A table of surface energy and mean nearest-neighbour distance for films with (0001) faces

In the table that follows, each of 11 films with (0001) faces is listed with its surface energy and mean nearest-neighbour distance, as calculated in VASP with PBE.

```
crystal      crystal structure    film  surface energy (J/m²)  mean nearest-neighbour distance (Å)
Na3Sb(0001)           P6_3/mmc  19.1 Å                  0.257                                 3.12
GdCl3(0001)             P6_3/m   6.1 Å                  0.353                                 2.72
La(0001)                   hcp  15.2 Å                  0.748                                 3.69
Ni3Sn(0001)           P6_3/mmc   6.4 Å                  1.376                                 2.56
Ti2O3(0001)               R-3c   7.0 Å                  1.541                                 1.93
HfC(0001)             P6_3/mmc   7.0 Å                  1.626                                 2.22
HfNi3(0001)           P6_3/mmc  10.7 Å                  2.003                                 2.55
Co(0001)              P6_3/mmc  14.1 Å                  2.070                                 2.44
SiO2(0001)              P3_121   7.3 Å                  2.223                                 1.59
TaSi2(0001)             P6_422  11.0 Å                  2.358                                 2.59
B6P(0001)                 R-3m   7.9 Å                  2.799                                 1.73
```

The surface energy is highest for B6P(0001), at 2.799 J/m², and lowest for Na3Sb(0001), at 0.257 J/m². Broadly speaking, the crystals with a larger mean nearest-neighbour distance are those with a lower surface energy, though the link is a tendency rather than a rule. A case that runs against it is TaSi2(0001), whose mean nearest-neighbour distance of 2.59 Å exceeds the 1.93 Å of Ti2O3(0001), while its surface energy of 2.358 J/m² is higher than the value for Ti2O3(0001), 1.541 J/m².